The table below lists the band gaps of 15 crystals of space group Fm-3m, calculated with HSEsol in VASP. Before these calculations, the structures were relaxed with a different method, PBEsol. The mean atomic mass follows from the formula alone and was not calculated.

| crystal | mean atomic mass (u) | band gap (eV) |
|---|---|---|
| Rb2MnF6 | 38 | 5.570 |
| Cs2LaAgCl6 | 73 | 5.069 |
| BaSrZr2O6 | 50 | 4.727 |
| Cs2PdF6 | 54 | 4.453 |
| Sr2MgWO6 | 48 | 4.097 |
| Sr2HfTiO6 | 50 | 4.025 |
| Cs2SnCl6 | 66 | 3.942 |
| KLaTi2O6 | 37 | 3.195 |
| SrTi2PbO6 | 49 | 3.111 |
| Sr2NiMoO6 | 43 | 2.855 |
| Cs2SnBr6 | 96 | 2.327 |
| Cs2PdBr6 | 95 | 1.544 |
| Rb2MgZnH6 | 27 | 1.172 |
| Cs2SnI6 | 127 | 0.653 |
| K2MoCl6 | 43 | 0.000 |

- Within this table, knowing the mean atomic mass of a crystal tells one little about its band gap.
- Along Cs2SnCl6 3.942 eV, Cs2SnBr6 2.327 eV, Cs2SnI6 0.653 eV, where a single element moves down its group, each step gives a smaller band gap.
- The band gap ranges from 0.000 eV for K2MoCl6 to 5.570 eV for Rb2MnF6.